The table below lists the mean nearest-neighbour distance and band gap of 10 crystals that contain lithium. I calculated all values with PBE in CP2K.

```
crystal       structure  mean nearest-neighbour distance (Å)  band gap (eV)
BaLi2MgAsPO8         P3                                 1.82           4.00
Li2TaVO6           P4/m                                 1.99           0.80
Li3As            P6/mmm                                 2.53           1.02
LiInS2             Pmmm                                 2.56           0.35
LiZr2S4            C2/m                                 2.59           0.00
LiSbS2            P-3m1                                 2.75           1.00
LiZnSb           P4/nmm                                 2.82           0.00
LiMgCdPd          F-43m                                 2.83           0.00
LiMgPdSb          F-43m                                 2.85           0.00
LiAu2Sb2         I4/mmm                                 2.97           0.00
```

As a rule of thumb, the band gap and the mean nearest-neighbour distance pull in opposite directions here: where the band gap is larger, the mean nearest-neighbour distance tends to be smaller. The rule does not hold for LiSbS2 compared with LiInS2. Its band gap is larger (1.00 eV versus 0.35 eV), but its mean nearest-neighbour distance is larger (2.75 Å versus 2.56 Å).

With PBE, calculated band gaps usually come out smaller than the measured values.